Here, 8 crystals of space group P-4m2 are listed with their estimated Vickers hardness, longitudinal speed of sound and density. Each value was computed with r2SCAN in VASP.

| crystal | estimated Vickers hardness (GPa) | longitudinal speed of sound (km/s) | density (g/cm³) |
|---|---|---|---|
| In4Sb3As | 3.53 | 3.835 | 5.574 |
| In4Sb3P | 3.68 | 3.853 | 5.437 |
| InBAs2 | 7.39 | 5.141 | 5.622 |
| Si3Ge | 9.89 | 7.559 | 3.140 |
| Si7C | 11.79 | 9.291 | 2.495 |
| Al2GaInN4 | 15.02 | 7.875 | 5.167 |
| B2SbAs | 16.35 | 6.800 | 5.707 |
| B2AsP | 23.30 | 9.293 | 4.190 |

The table spans values of the density from 2.495 g/cm³ to 5.707 g/cm³. The top value is found for B2SbAs. The bottom value is found for Si7C. In most cases, a higher longitudinal speed of sound goes with a lower density. Comparing B2SbAs and In4Sb3As shows an exception. The longitudinal speed of sound is higher for B2SbAs (6.800 km/s) than for In4Sb3As (3.835 km/s). The density, however, is higher for B2SbAs (5.707 g/cm³) than for In4Sb3As (5.574 g/cm³). In longitudinal speed of sound, Si7C and B2AsP are very close, at 9.291 km/s and 9.293 km/s. In density, they are far apart, at 2.495 g/cm³ and 4.190 g/cm³. I split the table into two groups. The 4 crystals that contain indium have a mean density of 5.450 g/cm³. For the rest, the mean is 3.883 g/cm³.